# How crystals of space group R3m that contain sulfur differ in band gap and formation energy

Here are 9 crystals of space group R3m that contain sulfur, with their band gap and formation energy as calculated with PBE+D3(BJ) using Quantum ESPRESSO 7.5.

| crystal | band gap (eV) | formation energy (eV/atom) |
|---|---|---|
| In2TeSeS | 0.000 | -0.418 |
| ZnGePbS4 | 0.000 | -0.377 |
| Ga4TeSeS2 | 0.350 | -0.534 |
| Sb3AsTe5S | 0.306 | -0.114 |
| GaBiCS | 1.272 | 0.165 |
| Al4TeSeS2 | 0.335 | -0.644 |
| GaSb3Te5S | 0.000 | -0.154 |
| In4TeSeS2 | 0.230 | -0.459 |
| BiSbS3 | 0.383 | -0.407 |

Consider Al4TeSeS2 0.335 eV, Ga4TeSeS2 0.350 eV, In4TeSeS2 0.230 eV. One element moves down its group at each step, but the band gap goes up at some steps and down at others. No clear pattern links band gap and formation energy among these crystals. Split the table in two. The 6 crystals that contain tellurium average 0.204 eV in band gap, the remainder 0.552 eV.